The change in volume per atom and distance to the site's neighbours of selected molybdenum-doped crystals, as calculated

For 15 molybdenum-doped crystals, we report the change in volume per atom and distance to the site's neighbours as obtained from calculations with SevenNet-l3i5, run in SevenNet 0.13.0.

| crystal | crystal structure | defect | change in volume (%) | mean distance to neighbours (Å) |
|---|---|---|---|---|
| ZrNi5 | F-43m | Mo-doped, cell of 24 atoms | -1.72 | 2.75 |
| CdS | wurtzite | Mo-doped, cell of 36 atoms | -1.55 | 2.27 |
| CdSe | wurtzite | Mo-doped, cell of 36 atoms | -1.15 | 2.39 |
| Hf3Nb2Al3 | P6_3/mcm | Mo-doped, cell of 32 atoms | -0.86 | 2.72 |
| TiNbB2 | Amm2 | Mo-doped, cell of 28 atoms | -0.82 | 2.41 |
| LiBiF6 | R-3 | Mo-doped, cell of 32 atoms | -0.79 | 1.89 |
| ZrHfN2 | P-3m1 | Mo-doped, cell of 32 atoms | -0.51 | 2.29 |
| AlFe3 | Fm-3m | Mo-doped, cell of 32 atoms | -0.50 | 2.51 |
| Ti3PtSi4 | Pm | Mo-doped, cell of 32 atoms | -0.44 | 2.64 |
| W | bcc | Mo-doped, cell of 32 atoms | -0.07 | 2.75 |
| LiRhF6 | R-3 | Mo-doped, cell of 32 atoms | 0.08 | 1.88 |
| NbCoPb | half-Heusler | Mo-doped, cell of 24 atoms | 0.31 | 2.55 |
| VRh | P4/mmm | Mo-doped, cell of 32 atoms | 0.56 | 2.71 |
| Sb2AsPO10 | C2 | Mo-doped, cell of 28 atoms | 1.06 | 1.99 |
| AlNi | CsCl type | Mo-doped, cell of 32 atoms | 1.69 | 2.56 |

The change in volume per atom ranges from -1.72 % for Mo-doped ZrNi5 up to 1.69 % for Mo-doped AlNi. In this table, the distance to the site's neighbours and the change in volume per atom show no clear relation to each other. Although the distance to the site's neighbours of Mo-doped NbCoPb is close to that of Mo-doped AlNi, at 2.55 Å compared with 2.56 Å, the two crystals have clearly different changes in volume per atom, 0.31 % for Mo-doped NbCoPb and 1.69 % for Mo-doped AlNi.